The following table gives the calculated Poisson's ratio, elastic constant C12, shear modulus and elastic constant C13 of 9 crystals that contain bismuth. The calculations were carried out with SevenNet-0+D3(BJ) in SevenNet.

| crystal | structure | Poisson's ratio | C12 (GPa) | shear modulus (GPa) | C13 (GPa) |
|---|---|---|---|---|---|
| LaBiI2O2 | P4mm | 0.26 | 31.11 | 18 | 15.2 |
| LaGa2BiO6 | R3 | 0.30 | 128.65 | 65 | 77.6 |
| ScGa2BiO6 | R3 | 0.31 | 138.82 | 62 | 84.1 |
| NaBiAsBr | R3m | 0.33 | 20.91 | 11 | 19.9 |
| Bi2Se3 | R3m | 0.35 | 36.02 | 14 | 31.9 |
| Ga4BiSb3 | P-4m2 | 0.35 | 32.57 | 15 | 39.0 |
| Al2BiAs | P-4m2 | 0.37 | 42.24 | 17 | 50.4 |
| Bi2Te3 | R3m | 0.37 | 29.25 | 10 | 27.9 |
| InCdBiTe | R3m | 0.40 | 32.74 | 8 | 32.2 |

- The shear modulus and the Poisson's ratio are broadly related in the opposite sense, a higher shear modulus usually going with a lower Poisson's ratio.
- An exception is provided by Al2BiAs and NaBiAsBr. The shear modulus is higher for Al2BiAs, at 17 GPa compared with 11 GPa, yet the Poisson's ratio of Al2BiAs is higher, at 0.37 compared with 0.33.
- When the 3 crystals that contain oxygen are taken separately, their Poisson's ratios average 0.29. The other crystals average 0.36.
- Among the crystals listed, InCdBiTe has the highest Poisson's ratio, at 0.40, whereas the lowest Poisson's ratio, 0.26, belongs to LaBiI2O2.